**Computed volume per atom and formation energy for crystals of space group Pmmm that contain copper**

The following table presents calculated values of the volume per atom and formation energy for 12 crystals of space group Pmmm that contain copper. The calculations were performed in MACE with MACE-MPA-0.

| crystal | volume per atom (Å³) | formation energy (eV/atom) |
|---|---|---|
| FeCu2Mo | 12.9 | 0.26 |
| CoCu2Ag | 13.3 | 0.22 |
| Co3Cu2Ru | 11.9 | 0.21 |
| Al7Cu | 15.8 | -0.02 |
| GaCu3 | 12.7 | -0.07 |
| Mn2AlCu | 13.0 | -0.07 |
| ZnCuSO | 14.5 | -0.35 |
| NiCuPd4Sn2 | 15.7 | -0.37 |
| CuPbSO | 18.6 | -0.38 |
| CaCuTeO | 23.1 | -0.79 |
| CaCuSeO | 18.7 | -1.12 |
| Ba2LaCu3O7 | 14.3 | -1.94 |

The largest volume per atom in the table belongs to CaCuTeO, at 23.1 Å³, while the smallest is that of Co3Cu2Ru, at 11.9 Å³. In most cases, a higher formation energy is accompanied by a smaller volume per atom. The tendency does not hold for CoCu2Ag and GaCu3. The formation energy is 0.22 eV/atom for CoCu2Ag and -0.07 eV/atom for GaCu3, but the volume per atom of CoCu2Ag, 13.3 Å³, is larger than the 12.7 Å³ of GaCu3. The mean volume per atom is 17.8 Å³ for the 5 crystals that contain oxygen and 13.6 Å³ for those that do not.